Calculated values of volume per atom, density, minimum direct gap and effective electron mass are tabulated for 18 crystals of space group P-3m1 that contain nitrogen. The method is PBEsol and the program VASP 6.6.1.

```
crystal	volume per atom (Å³)	density (g/cm³)	minimum direct gap (eV)	electron mass (mₑ)
Al2GaN3	8.659	5.3	4.0	0.353
CaBe2N2	9.026	3.2	2.8	0.613
YGa2N3	11.038	6.8	1.3	0.299
Mg2ZnN2	11.245	4.2	0.8	0.113
Hf2N2O	11.555	11.5	2.0	0.508
ScIn2N3	12.106	7.2	1.2	0.157
Zr2CN4	12.365	4.8	2.2	0.795
YIn5N6	12.855	8.0	0.5	0.096
Lu2InN3	12.940	10.8	1.9	0.380
YIn2N3	13.125	7.6	1.0	0.131
BaHfN2O8	13.159	5.0	3.1	0.708
YInN2	13.434	7.2	1.0	0.302
Y2InN3	13.680	6.8	1.9	0.410
Hf2SN2	13.875	10.0	1.9	0.433
Li6NCl3	13.888	1.9	2.1	0.463
LaIn2N3	14.255	8.0	0.9	0.135
Zr2SN2	14.256	5.6	1.6	0.423
Ca2NF	15.377	3.1	1.7	0.361
```

There is a general tendency for the minimum direct gap to increase with the effective electron mass. The tendency does not hold for Hf2N2O and Al2GaN3. Although Hf2N2O has the larger effective electron mass of the two (0.508 mₑ, 0.353 mₑ), its minimum direct gap of 2.0 eV is smaller than the 4.0 eV of Al2GaN3. The largest minimum direct gap belongs to Al2GaN3 (4.0 eV) and the smallest to YIn5N6 (0.5 eV). Crystals that contain indium (7 of them) have an average minimum direct gap of 1.2 eV, and the others one of 2.1 eV. In the series ScIn2N3 1.2 eV, YIn2N3 1.0 eV, LaIn2N3 0.9 eV, only one element changes, going down a group, and the minimum direct gap falls at each step.